Calculation setup: vdW-DF, code SIESTA. The table gives minimum direct gaps for 16 crystals that contain indium. Geometries come from an earlier relaxation with PBEsol. The average atomic mass column is taken from the chemical formula, not computed.

| crystal | mean atomic mass (u) | minimum direct gap (eV) |
|---|---|---|
| Al3InO6 (R3) | 29 | 4.0 |
| YSc2InN4 (Pmmm) | 44 | 0.8 |
| Sc2Al2GaInN6 (C2) | 34 | 2.2 |
| Al2Ga3InP6 (R3) | 47 | 1.5 |
| InGaZnO4 (R3m) | 45 | 1.5 |
| AlGaIn2As4 (Cm) | 78 | 0.4 |
| In4Te2SeS (Cm) | 103 | 0.6 |
| AlInSe3 (C2/m) | 76 | 0.2 |
| ScInN2 (P3m1) | 47 | 0.7 |
| In2Se3 (P6_1) | 93 | 1.2 |
| In2CuAuO4 (C2/m) | 69 | 0.5 |
| GaInN2 (P3m1) | 53 | 0.2 |
| ScInN2 (C2/m) | 47 | 1.3 |
| AlInO3 (R3c) | 38 | 2.6 |
| YSc3Ga3In2N9 (P31m) | 44 | 2.1 |
| Ga2InBN4 (Pm) | 40 | 1.5 |

Crystals with a higher mean atomic mass tend to have a smaller minimum direct gap, though not without exceptions. In2Se3 and GaInN2 do not fit the tendency. The mean atomic mass of In2Se3 is higher (93 u against 53 u), while its minimum direct gap is larger (1.2 eV against 0.2 eV). Al2Ga3InP6 and YSc2InN4 are another exception: Al2Ga3InP6 has the higher mean atomic mass (47 u against 44 u), yet its minimum direct gap is larger (1.5 eV against 0.8 eV). Mean minimum direct gap: 2.1 eV for the 4 crystals that contain oxygen, 1.1 eV for the remaining ones.